## Point defects in crystals that contain oxygen: maximum atomic spin moment and gap between filled and empty levels

The maximum atomic spin moment and gap between filled and empty levels of 10 point defects in crystals that contain oxygen are given in the table below. None of these values is measured: each was calculated with HSE06+D3(BJ) in VASP 6.6.1. The geometries come from an earlier relaxation with PBE.

| crystal | crystal structure | defect | max. spin moment of an atom (μB) | gap between filled and empty levels (eV) |
|---|---|---|---|---|
| KBe2BO3F2 | R32 | K vacancy, cell of 35 atoms | 0.17 | 0.00 |
| SrCdAg4O4 | C2 | Ag vacancy (site 1 of 2), cell of 29 atoms | 0.22 | 0.43 |
| SiO2 | C2 | 12.5% Al | 0.25 | 0.51 |
| Mg3ZnO4 | R-3m | Zn vacancy, cell of 31 atoms | 0.25 | 0.00 |
| Li8S3O | Pm-3m | As-doped, cell of 48 atoms | 0.33 | 0.00 |
| AlInCu2O4 | Pnnm | In vacancy, cell of 31 atoms | 0.41 | 0.00 |
| Zn3CdO4 | P3m1 | Zn vacancy (site 3 of 3), cell of 31 atoms | 0.41 | 0.22 |
| Si3GeSn4O16 | Imm2 | Sn vacancy (site 3 of 4), cell of 23 atoms | 0.66 | 0.31 |
| MgAlGaO4 | R3m | 25% N | 0.72 | 0.00 |
| MgCdSn2O6 | Cm | Sn vacancy (site 2 of 2), cell of 29 atoms | 0.91 | 0.78 |

Of the crystals in the table, the Sn vacancy in MgCdSn2O6 has the largest maximum atomic spin moment (0.91 μB) and the K vacancy in KBe2BO3F2 has the smallest maximum atomic spin moment (0.17 μB). The maximum atomic spin moment and the gap between filled and empty levels do not appear to be related in any obvious way here. If the table is split into the 3 crystals that contain magnesium and the remainder, the mean maximum atomic spin moment is 0.63 μB for the first group and 0.35 μB for the second.